Values of band gap, minimum optical phonon frequency, mean nearest-neighbour distance and maximum zone-centre phonon frequency without LO shift in crystals that contain oxygen

What follows is a table of band gap, minimum optical phonon frequency, mean nearest-neighbour distance and maximum zone-centre phonon frequency without LO shift for 8 crystals that contain oxygen, computed with PBE in VASP.

| crystal | structure | band gap (eV) | min. optical phonon at Γ (cm⁻¹) | mean nearest-neighbour distance (Å) | max. phonon at Γ, no LO shift (cm⁻¹) |
|---|---|---|---|---|---|
| SnO2 | R32 | 2.026 | −49 | 1.9616 | 810.99 |
| MgSb2O6 | P-42_1m | 0.000 | 104 | 1.9646 | 771.45 |
| PtIrO4 | P-42_1m | 0.000 | −124 | 1.9924 | 727.68 |
| ZnAlGaO4 | R3m | 1.778 | 101 | 1.9476 | 696.32 |
| LiMg6InO8 | P4/mmm | 2.217 | 142 | 2.0900 | 642.74 |
| LiAgO | P6_3/mmc | 0.000 | −61 | 2.1422 | 588.25 |
| Ag2O | Pn-3m | 0.000 | 45 | 2.0829 | 514.43 |
| BaGeO3 | cubic perovskite | 0.000 | 151 | 2.1560 | 405.24 |

- BaGeO3 has the largest mean nearest-neighbour distance in the table, at 2.1560 Å. The smallest mean nearest-neighbour distance belongs to ZnAlGaO4, at 1.9476 Å.
- As a rough guide, the crystals whose maximum zone-centre phonon frequency without LO shift is higher are mostly the ones whose mean nearest-neighbour distance is smaller.
- Compare MgSb2O6 with ZnAlGaO4: the maximum zone-centre phonon frequency without LO shift is 771.45 cm⁻¹ for MgSb2O6 and 696.32 cm⁻¹ for ZnAlGaO4, so MgSb2O6 has the higher maximum zone-centre phonon frequency without LO shift. Even so, its mean nearest-neighbour distance of 1.9646 Å is larger than the 1.9476 Å of ZnAlGaO4.

Band gaps calculated with PBE are usually smaller than measured ones. In the phonon table, a negative frequency is how an imaginary frequency is listed. An imaginary frequency means that the structure is not stable in this form.